We calculated the minimum optical phonon frequency and mean nearest-neighbour distance for 13 crystals that contain sulfur with HSE06 in the unnamed plane-wave code. The results are given in the table.

```
crystal      structure  min. optical phonon at Γ (cm⁻¹)  mean nearest-neighbour distance (Å)
Li2Al2SeS3          C2                              110                               2.3203
LiGaSeS     I2_12_12_1                               92                               2.3628
LiAgB2S4           I-4                               88                               2.0766
GeSnS4             I-4                               84                               2.2515
Al2CuAsS2        I-4m2                               80                               2.3304
AlGaCu2S4          I-4                               80                               2.2842
Al2Cu2SeS3          C2                               73                               2.2962
LiAl2AgS4          I-4                               70                               2.3219
ScCuS2           I-42d                               65                               2.3794
Ga2TeSeS            Cc                               47                               2.3904
Mg4Te3S             Cm                               44                               2.6292
CdSnS2          P4/mmm                              -32                               2.8119
TiS2            rutile                              -73                               2.3540
```

In this set, the minimum optical phonon frequency ranged from -73 cm⁻¹ for TiS2 to 110 cm⁻¹ for Li2Al2SeS3. On the whole, the mean nearest-neighbour distance was smaller where the minimum optical phonon frequency was higher. This did not hold for LiGaSeS and Al2Cu2SeS3. Although the minimum optical phonon frequency was higher for LiGaSeS (92 cm⁻¹) than for Al2Cu2SeS3 (73 cm⁻¹), the mean nearest-neighbour distance of LiGaSeS (2.3628 Å) was larger than that of Al2Cu2SeS3 (2.2962 Å). Taking only the 4 crystals that contain lithium, we obtained a mean minimum optical phonon frequency of 90 cm⁻¹, compared with 41 cm⁻¹ for all others. In the table of phonon frequencies, a negative value stood for an imaginary frequency, which meant that the structure was not stable in this form. Calculations of this kind did not show whether all of these crystals can be made, and some of them exist only on paper.